For 16 crystals that contain zirconium I calculated the mean nearest-neighbour distances with r2SCAN, using VASP, and collected the results in the table below. The mean atomic mass is listed for reference. It is fixed by the composition, not computed.

```
crystal,structure,mean nearest-neighbour distance (Å),mean atomic mass (u)
Zr2NbVO8,I-4,1.96,37.9
ZrIn2S2N2,P-6m2,2.41,59.0
ZrHfTi2N4,I-4m2,2.18,52.7
ZrTiPb2O6,P4mm,2.04,64.9
ZrTiWSi6,P2,2.55,54.6
Sr3ZrSn2O9,P4/mmm,2.21,49.0
ZrNb5N6,Cmmm,2.19,53.3
KLaZr2O6,Pmm2,2.19,45.6
Zr2TiPtSi4,Pm,2.51,67.2
ZrSi3C4,Amm2,1.92,27.9
Zr2HfTi3N6,C2/m,2.19,49.0
Zr4Hf8Al3Ga,Fmm2,3.02,121.5
Zr2AsN,P4/mmm,2.54,67.8
La2ZrS2N2,P-6m2,2.51,65.9
ZrHfGe2Se8,C222,2.55,87.2
Zr2BiAs3S12,Pm,2.29,55.6
```

If you sort by mean nearest-neighbour distance, Zr4Hf8Al3Ga comes out on top with 3.02 Å and ZrSi3C4 at the bottom with 1.92 Å. There is a general tendency for the mean nearest-neighbour distance to be larger when the mean atomic mass is higher, but it is a tendency, not a strict rule.

ZrTiPb2O6 and Sr3ZrSn2O9 go against the trend. The mean atomic mass is higher for ZrTiPb2O6 (64.9 u versus 49.0 u), but the mean nearest-neighbour distance of ZrTiPb2O6 (2.04 Å) is smaller than that of Sr3ZrSn2O9 (2.21 Å). Although ZrTiPb2O6 and La2ZrS2N2 nearly match in mean atomic mass (64.9 u, 65.9 u), their mean nearest-neighbour distance values of 2.04 Å and 2.51 Å are clearly apart.